### Elastic constant C44, mean nearest-neighbour distance, elastic constant C11 and shear modulus of crystals that contain calcium

This entry collects elastic constant C44, mean nearest-neighbour distance, elastic constant C11 and shear modulus for 6 crystals that contain calcium. None of the values is measured: I calculated all of them in Quantum ESPRESSO with PBE.

<table>
<tr><th>crystal</th><th>C44 (GPa)</th><th>mean nearest-neighbour distance (Å)</th><th>C11 (GPa)</th><th>shear modulus (GPa)</th></tr>
<tr><td>Ca2NbAlO6 (P4/mmm)</td><td>79.51</td><td>2.05</td><td>354</td><td>97.6</td></tr>
<tr><td>CaTiO3 (cubic perovskite)</td><td>96.66</td><td>2.10</td><td>334</td><td>104.9</td></tr>
<tr><td>Ca2PbF6 (P-3m1)</td><td>38.15</td><td>2.39</td><td>104</td><td>29.0</td></tr>
<tr><td>CaGa2P2 (P6_3/mmc)</td><td>43.58</td><td>2.54</td><td>132</td><td>46.8</td></tr>
<tr><td>CaPd (CsCl type)</td><td>26.59</td><td>3.06</td><td>76</td><td>20.9</td></tr>
<tr><td>CaIn (CsCl type)</td><td>34.43</td><td>3.35</td><td>44</td><td>18.7</td></tr>
</table>

The mean nearest-neighbour distance ranges from 2.05 Å for Ca2NbAlO6 to 3.35 Å for CaIn. On the whole, the elastic constant C11 is lower where the mean nearest-neighbour distance is larger. The tendency does not hold for CaGa2P2 and Ca2PbF6: with 2.54 Å the mean nearest-neighbour distance of CaGa2P2 is larger than the 2.39 Å of Ca2PbF6, while the elastic constant C11 of CaGa2P2, 132 GPa, is higher than that of Ca2PbF6, 104 GPa.